Point defects in crystals that contain selenium: maximum shift of a host atom, defect formation energy and outward shift of the neighbours

This table covers 8 point defects in crystals that contain selenium. Their maximum shift of a host atom, defect formation energy and outward shift of the neighbours were calculated in SevenNet at the SevenNet-l3i5+D3(BJ) level.

| crystal | crystal structure | defect | max. shift of a host atom (Å) | defect formation energy (eV) | mean outward shift of neighbours (Å) |
|---|---|---|---|---|---|
| Sb2Te2Se | Cm | Te vacancy (site 1 of 4), cell of 29 atoms | 0.34 | 1.2 | −0.007 |
| Cd6Se5S | R3 | S-on-Se antisite (site 2 of 3), cell of 24 atoms | 0.09 | −0.2 | −0.090 |
| ScSb3Te4Se2 | Pm | Sb-on-Te antisite (site 1 of 4), cell of 30 atoms | 0.13 | 0.6 | −0.102 |
| Cd3SeS2 | P3m1 | Se vacancy, cell of 23 atoms | 0.63 | 2.7 | −0.389 |
| BiSb3Te4Se2 | R3m | Sb vacancy (site 1 of 3), cell of 29 atoms | 0.16 | 1.1 | −0.108 |
| Se | P3_221 | Se vacancy, cell of 26 atoms | 0.61 | 0.9 | −0.552 |
| GeAsSe | – | Ge vacancy (site 1 of 2), sheet, cell of 23 atoms | 1.08 | 1.4 | −0.586 |
| InSe | R3m | Se vacancy (site 2 of 2), cell of 27 atoms | 0.28 | 2.0 | −0.241 |

The largest maximum shift of a host atom in the table belongs to the Ge vacancy in GeAsSe (1.08 Å), the smallest to the S-on-Se antisite in Cd6Se5S (0.09 Å). As the outward shift of the neighbours rises, the maximum shift of a host atom mostly drops, though not in every case. Despite an outward shift of the neighbours of −0.007 Å, larger than the −0.102 Å of the Sb-on-Te antisite in ScSb3Te4Se2, the Te vacancy in Sb2Te2Se has a maximum shift of a host atom of 0.34 Å, which is larger than the 0.13 Å of the Sb-on-Te antisite in ScSb3Te4Se2. Taken as a group, the 3 crystals that contain tellurium have a mean maximum shift of a host atom of 0.21 Å, while the others have one of 0.54 Å. Each defect is neutral, with its energy given for atoms exchanged with the pure elements.